Below are density, mean nearest-neighbour distance and maximum zone-centre phonon frequency without LO shift of 15 crystals that contain selenium. All values were calculated in VASP 6.6.1 with PBEsol.

```
crystal         structure  density (g/cm³)  mean nearest-neighbour distance (Å)  max. phonon at Γ, no LO shift (cm⁻¹)
CrNiSe2             P-3m1              7.2                               2.4876                                   218
ZnSe            rock salt              6.5                               2.6383                                    85
TeSe3              P4/mmm              6.3                               2.8678                                   167
ZrHfTi2Se8           P422              6.2                               2.5135                                   291
YSe             rock salt              6.0                               2.8457                                   213
Cd2HgSeS2            Imm2              6.0                               2.5501                                   281
Zr3TiSe8            P-43m              5.8                               2.5976                                   256
ZnSe3C               R-3c              5.3                               2.0068                                   783
TiSeO        half-Heusler              5.2                               2.4508                                   269
BeCd3Se2S2           Cmm2              5.1                               2.3187                                   482
MgZn3Te2Se2          P3m1              5.0                               2.5287                                   322
Sr3SeO2            I4/mmm              4.7                               2.5487                                   341
Mg3Zn2CdSe6          P31m              4.3                               2.5000                                   290
CsNaMgSe2           P-4m2              3.5                               2.9280                                   257
MgSiSeC               R3m              3.2                               2.0146                                   989
```

On the whole, the mean nearest-neighbour distance is smaller where the maximum zone-centre phonon frequency without LO shift is higher. Compared with TiSeO, Sr3SeO2 has the higher maximum zone-centre phonon frequency without LO shift (341 cm⁻¹ against 269 cm⁻¹), yet its mean nearest-neighbour distance of 2.5487 Å is larger than the 2.4508 Å of TiSeO. At 989 cm⁻¹, the maximum zone-centre phonon frequency without LO shift of MgSiSeC is the highest maximum zone-centre phonon frequency without LO shift in the table. At 85 cm⁻¹, that of ZnSe is the lowest maximum zone-centre phonon frequency without LO shift.